## Computed density of states near the Fermi level and work function for single layers

The table lists the density of states near the Fermi level and work function of 11 single layers, calculated with PBE+rVV10L in VASP 6.6.1. Structure relaxation had been done separately with PBE+D3(BJ).

```
crystal	DOS within 0.2 eV of the Fermi level (states/eV per atom)	work function (eV)
AgF2	0.87	7.2
NbSeS	0.78	5.8
TaS2	0.74	5.9
HfTaTe4	0.53	4.4
VWS4	0.51	5.9
NbWS4	0.46	5.9
TaWS4	0.43	5.8
TaGaTe4	0.39	4.8
ReWSe4	0.37	4.4
TiSe2	0.31	5.3
YCI	0.28	4.4
```

AgF2 has the highest density of states near the Fermi level in the set, 0.87 states/eV per atom, while YCI has the lowest density of states near the Fermi level, 0.28 states/eV per atom. As a tendency, the work function increases with the density of states near the Fermi level. The tendency does not hold for HfTaTe4 and TaWS4. Although HfTaTe4 has a higher density of states near the Fermi level, 0.53 states/eV per atom against 0.43 states/eV per atom, its work function of 4.4 eV is smaller than the 5.8 eV of TaWS4.